### Computed change in volume per atom, distance to the site's neighbours and maximum gap near the Fermi level of point defects in crystals that contain selenium

Calculations with PBE in VASP gave the change in volume per atom, distance to the site's neighbours and maximum gap near the Fermi level for 8 point defects in crystals that contain selenium, which are tabulated below.

```
crystal	crystal structure	defect	change in volume (%)	mean distance to neighbours (Å)	max. gap near the Fermi level (eV)
Mg3Se2S	P3m1	Cl-doped, cell of 24 atoms	2.604	2.696	2.3
CaCdSeS	Pmm2	25% Ga	-1.127	2.518	1.2
HgSe	P3_221	Zn-doped, cell of 24 atoms	-3.474	2.450	0.9
Y4MgZnSe8	F-43m	S-doped, cell of 28 atoms	-0.866	2.689	0.7
Zn4Cd4Te7Se	Pm	25% Al	2.296	2.710	0.6
Cd4TeSe3	Cm	25% Sb	2.004	2.845	0.3
Pb5SeS4	Immm	12.5% P	-1.035	2.931	0.3
Cd2SeS	P3m1	25% Sb	2.156	2.895	0.3
```

The distance to the site's neighbours ranged from 2.450 Å for Zn-doped HgSe to 2.931 Å for Pb5SeS4 with 12.5% P. Across the table, the maximum gap near the Fermi level mostly decreased where the distance to the site's neighbours increased. One deviation concerned Cl-doped Mg3Se2S and Zn-doped HgSe. Although Cl-doped Mg3Se2S had the larger distance to the site's neighbours, with 2.696 Å against 2.450 Å, its maximum gap near the Fermi level (2.3 eV) was larger than that of Zn-doped HgSe (0.9 eV). For Cl-doped Mg3Se2S and Zn4Cd4Te7Se with 25% Al, the distance to the site's neighbours was almost equal (2.696 Å against 2.710 Å), whereas the maximum gap near the Fermi level differed clearly (2.3 eV against 0.6 eV).